### Computed change in volume per atom and density of states near the Fermi level for point defects in crystals that contain yttrium

Here we look at 10 point defects in crystals that contain yttrium. For each one, the change in volume per atom and density of states near the Fermi level were computed with PBE, using the unnamed code, and the results are collected in the table.

```
crystal     crystal structure                      defect  change in volume (%)  DOS within 0.4 eV of the Fermi level (states/eV per atom)
YNbBe2SiGe               P3m1                    11.1% Sb                 1.252                                                       0.26
YAuGe                  P6_3mc  Zr-doped, cell of 24 atoms                -1.425                                                       0.29
Y2Al2SiGe                C2/m                    16.7% As                -0.039                                                       0.30
YGa5Co                 P4/mmm  Ni-doped, cell of 28 atoms                 0.426                                                       0.35
Y2Ga8Cu                P4/mmm  Al-doped, cell of 33 atoms                -0.036                                                       0.37
Ba2YCu3O8              P4/mmm  La-doped, cell of 28 atoms                -1.052                                                       0.39
Y2AlSi2                  Immm                      10% Ga                 0.745                                                       0.48
YAl2              cubic Laves  Zr-doped, cell of 24 atoms                -1.742                                                       0.49
Y2ZnPt                 P4/mmm                      25% Ga                -0.188                                                       0.60
LaY                      P3m1                     4.17% K                 0.774                                                       1.57
```

Knowing the density of states near the Fermi level of a crystal in this table tells you little about its change in volume per atom. Of all the crystals listed, LaY with 4.17% K has the highest density of states near the Fermi level and YNbBe2SiGe with 11.1% Sb the lowest density of states near the Fermi level, with 1.57 states/eV per atom and 0.26 states/eV per atom.